## Calculated electronic permittivity and lattice parameter a for crystals with the fluorite structure

We calculated electronic permittivity and lattice parameter a for 9 crystals with the fluorite structure. The method was PBEsol and the program was VASP. The results are collected in the table below.

\begin{tabular}{lrr}
\hline
crystal & electronic relative permittivity & a (Å) \\
\hline
BeF2 & 2.555 & 4.52 \\
TiO2 & 10.027 & 4.78 \\
MgF2 & 2.121 & 4.92 \\
HfO2 & 5.314 & 5.02 \\
CdF2 & 2.868 & 5.40 \\
CeO2 & 7.821 & 5.40 \\
GeF2 & 3.885 & 5.44 \\
PbF2 & 3.401 & 5.89 \\
CaCl2 & 3.221 & 6.63 \\
\hline
\end{tabular}

Knowing the electronic permittivity of a crystal here tells us little about its lattice parameter a. The two are not clearly related. Of the crystals in the table, 3 contain oxygen. These have a mean electronic permittivity of 7.721. The other crystals have a mean of 3.008. The highest electronic permittivity in this set belongs to TiO2, and the lowest electronic permittivity belongs to MgF2. Their values are 10.027 and 2.121.